## Point defects in crystals that contain lead: calculated distance to the site's neighbours and change in volume per atom

This table collects PBE results for the distance to the site's neighbours and change in volume per atom of 7 point defects in crystals that contain lead. I performed the calculations with VASP 6.6.1.

\begin{tabular}{lrrrr}
\hline
crystal & crystal structure & defect & mean distance to neighbours (Å) & change in volume (\%) \\
\hline
Pb6SeS5 & P-3m1 & 5.56\% Cu & 2.789 & -1.113 \\
Ca4Ag2PbBi & R-3m & Au-doped, cell of 32 atoms & 3.517 & -0.231 \\
HfTiPb2O6 & Pmm2 & 16.7\% F & 2.059 & 0.739 \\
EuPbS2 & R-3m & 25\% Li & 2.961 & -3.335 \\
Ge2SnPb2C & P3m1 & 25\% P & 2.725 & -0.344 \\
SiGePbC & P3m1 & 12.5\% As, −2.4\% biaxial strain in the (0001) plane & 2.464 & 1.105 \\
Sn2Pb3S5 & C2/m & I-doped, cell of 30 atoms & 3.287 & 2.833 \\
\hline
\end{tabular}

I find no clear relation between the change in volume per atom and the distance to the site's neighbours in this set.